## Calculated volume per atom, band gap and density of crystals that contain arsenic

For 9 crystals that contain arsenic, the volume per atom, band gap and density listed here were obtained from calculations with revPBE+D3(BJ), carried out in CP2K. The values of mean atomic mass are taken from the formula of each crystal and were not calculated.

```
crystal             volume per atom (Å³)  band gap (eV)  density (g/cm³)  mean atomic mass (u)
TlAsI4 (Cmmm)                       41.4            0.4            5.263                 131.2
LaAs (rock salt)                    28.4            0.0            6.251                 106.9
GaInSbAs (Pmm2)                     28.4            0.0            5.570                  95.3
InAs (zinc blende)                  28.4            0.0            5.553                  94.9
Al2InSb2As (P3m1)                   28.3            0.5            4.769                  81.2
Ga4InAs5 (I-4m2)                    23.7            0.2            5.389                  76.8
Ga4InAs3P2 (R3m)                    22.6            0.7            4.995                  68.0
Ga2AsP (P-4m2)                      21.2            1.2            4.806                  61.3
Al3In2As3P2 (Imm2)                  23.4            1.4            4.244                  59.7
```

At the upper end of the range in volume per atom stands TlAsI4, with 41.4 Å³. At the lower end stands Ga2AsP, with 21.2 Å³. The mean atomic mass generally increases with the volume per atom. Where the volume per atom is larger, the mean atomic mass is for the most part higher too. The tendency does not hold for Al3In2As3P2 and Ga4InAs3P2. With a volume per atom of 23.4 Å³, Al3In2As3P2 lies above Ga4InAs3P2 at 22.6 Å³, yet the mean atomic mass of Al3In2As3P2 is lower, with 59.7 u against 68.0 u. Averaged over the 3 crystals that contain phosphorus, the volume per atom amounts to 22.4 Å³. For the others, the average is 29.8 Å³.